### Calculated mean nearest-neighbour distance, formation energy and density of crystals that contain tungsten

This table collects calculated mean nearest-neighbour distance, formation energy and density for 19 crystals that contain tungsten. The calculations were carried out in VASP with r2SCAN+D3(BJ).

```
crystal            mean nearest-neighbour distance (Å)  formation energy (eV/atom)  density (g/cm³)
ReWS4 (Cm)                                      2.3853                       -0.69             7.73
WMo3S8 (Imm2)                                   2.4001                       -1.04             5.63
TaW2MoS8 (Pmm2)                                 2.4105                       -1.06             6.83
TaNbW2S8 (Cm)                                   2.4180                       -1.12             6.65
W2SeS3 (Pmn2_1)                                 2.4239                       -0.89             8.07
TaW3Se3S5 (Cm)                                  2.4411                       -0.91             8.12
WSeS (Pm)                                       2.4458                       -0.79             8.47
WMoSe2S2 (P3m1)                                 2.4472                       -0.85             7.26
WSeS (P-3m1)                                    2.4494                       -0.78             8.49
Hf2W2SeS7 (Pm)                                  2.4524                       -1.14             7.09
NbW3Se3S5 (P3m1)                                2.4526                       -0.90             7.51
W2TeS3 (C2/m)                                   2.4531                       -0.73             8.28
HfW2MoSe4S4 (Pm)                                2.4629                       -0.94             7.53
Nb2W2Se3S5 (Pm)                                 2.4632                       -0.98             6.67
NbW3TeSe4S3 (Cm)                                2.4785                       -0.75             7.98
W2Mo2Se7S (P3m1)                                2.5079                       -0.72             7.86
WMoTe2Se2 (Pm)                                  2.5915                       -0.43             8.29
WTeSe (Pm)                                      2.5924                       -0.34             9.32
ReWTe2Se2 (P-6m2)                               2.6196                       -0.17             9.65
```

There is a general tendency for the density to be higher where the formation energy is higher. ReWS4 and WSeS (Pm) are a case where the tendency fails, since ReWS4 has the higher formation energy (-0.69 eV/atom compared with -0.79 eV/atom) but a density that is lower (7.73 g/cm³ compared with 8.47 g/cm³).